Calculations with PET-OMat-S in UPET give the density, mean nearest-neighbour distance and lattice parameter c for the 10 crystals of space group C222 that contain phosphorus in the table below. The mean atomic mass is not a result of the calculations. It follows directly from the formula of each crystal.

| crystal | density (g/cm³) | mean nearest-neighbour distance (Å) | mean atomic mass (u) | c (Å) |
|---|---|---|---|---|
| In3AsP2 | 4.848 | 2.60 | 80.22 | 6.041 |
| In6AsP5 | 4.715 | 2.59 | 76.56 | 5.999 |
| AlGaIn4As2P4 | 4.522 | 2.51 | 69.14 | 5.866 |
| Al3As2P | 3.205 | 2.43 | 43.63 | 5.660 |
| Al4Cu2AsPSe4 | 4.106 | 2.41 | 54.73 | 5.600 |
| Al3AsP2 | 2.776 | 2.40 | 36.30 | 5.578 |
| Ga6AsP5 | 4.206 | 2.39 | 54.01 | 5.549 |
| Al6AsP5 | 2.545 | 2.39 | 32.64 | 5.547 |
| AlGa5P6 | 3.723 | 2.38 | 46.79 | 5.504 |
| Ga6P5N | 4.260 | 2.24 | 48.93 | 5.354 |

In most of the table, the lattice parameter c grows with the mean nearest-neighbour distance, so that a larger mean nearest-neighbour distance tends to come with a larger lattice parameter c. The lattice parameter c is largest for In3AsP2, at 6.041 Å, and smallest for Ga6P5N, at 5.354 Å.